Below are 7 crystals that contain silver. The columns give their band gaps. These values come from HISS+SOC calculations in the unnamed code. All structures had been relaxed with r2SCAN before this step. Mean atomic mass is taken from the formula. It is not part of the computed results.

| crystal | structure | band gap (eV) | mean atomic mass (u) |
|---|---|---|---|
| AgSbSe | Pnma | 0.7 | 102.87 |
| In2AgAu2 | P-3m1 | 0.0 | 146.29 |
| Al2CuAgTe4 | I-4 | 2.2 | 91.97 |
| AlAgTe2 | I-42d | 2.2 | 97.51 |
| AlAgSe2 | I-42d | 2.7 | 73.20 |
| Cu2AgPSe4 | I-42m | 1.7 | 72.73 |
| Ag2HgGeSe4 | I-42m | 0.7 | 100.61 |

- The band gap mostly falls as the mean atomic mass grows. A few crystals may break this pattern.
- Al2CuAgTe4 and Cu2AgPSe4 go against this tendency. Al2CuAgTe4 has the higher mean atomic mass, 91.97 u against 72.73 u. Yet its band gap is larger, 2.2 eV against 1.7 eV.
- The 3 crystals that contain aluminium have a mean band gap of 2.4 eV. The remaining crystals average 0.8 eV.
- Of all crystals here, AlAgSe2 has the largest band gap. Its value is 2.7 eV. The smallest band gap is that of In2AgAu2, at 0.0 eV.